## A look at energy above the bulk, density of states near the Fermi level, mean nearest-neighbour distance and layer spacing in sheets that contain chlorine

Here are 14 sheets that contain chlorine with their energy above the bulk, density of states near the Fermi level, mean nearest-neighbour distance and layer spacing. Every value comes from a PBE+D3(BJ) calculation run in VASP 6.6.1.

| crystal | form | energy above the bulk (J/m²) | DOS within 0.2 eV of the Fermi level (states/eV per atom) | mean nearest-neighbour distance (Å) | layer spacing (Å) |
|---|---|---|---|---|---|
| ZrTiP2Cl2 | 2 layers | 0.328 | 0.15 | 2.4979 | 7.290 |
| Sc4CCl4O | 2 layers | 0.314 | 0.31 | 2.3843 | 8.807 |
| VBrClO | 3 layers | 0.279 | 0.35 | 2.1333 | 6.167 |
| TaPbPCl | 3 layers | 0.372 | 0.35 | 2.5409 | 9.516 |
| Sc5Cl8 | 2 layers | 0.323 | 0.43 | 2.5299 | 6.664 |
| Nb3Cl8 | 2 layers | 0.307 | 0.47 | 2.4734 | 6.176 |
| TaAsCl | 3 layers | 0.553 | 0.50 | 2.5861 | 6.961 |
| HfSbCl | 2 layers | 0.425 | 0.55 | 2.7370 | 7.580 |
| NbBiCl | 2 layers | 0.484 | 0.55 | 2.6999 | 7.538 |
| AuBiAsCl | 3 layers | 0.574 | 0.63 | 2.7623 | 7.801 |
| YZrCl2 | 2 layers | 0.289 | 0.92 | 2.6901 | 9.118 |
| ScCuAsCl | 3 layers | 0.423 | 0.94 | 2.4609 | 7.011 |
| YInCl2 | 2 layers | 0.260 | 1.00 | 2.7483 | 9.045 |
| YCl | 2 layers | 0.239 | 1.59 | 2.7633 | 9.355 |

No crystal in the table exceeds the mean nearest-neighbour distance of YCl, at 2.7633 Å, and none falls below that of VBrClO, at 2.1333 Å. Here mean nearest-neighbour distance and density of states near the Fermi level go hand in hand. Where the mean nearest-neighbour distance is larger, the density of states near the Fermi level is usually higher too. TaAsCl and ScCuAsCl go against this trend. TaAsCl has the larger mean nearest-neighbour distance (2.5861 Å against 2.4609 Å), yet its density of states near the Fermi level is lower, at 0.50 states/eV per atom against 0.94 states/eV per atom. With 2.7483 Å and 2.7633 Å, YInCl2 and YCl are almost twins in mean nearest-neighbour distance. Their density of states near the Fermi level is another matter: 1.00 states/eV per atom for YInCl2, 1.59 states/eV per atom for YCl.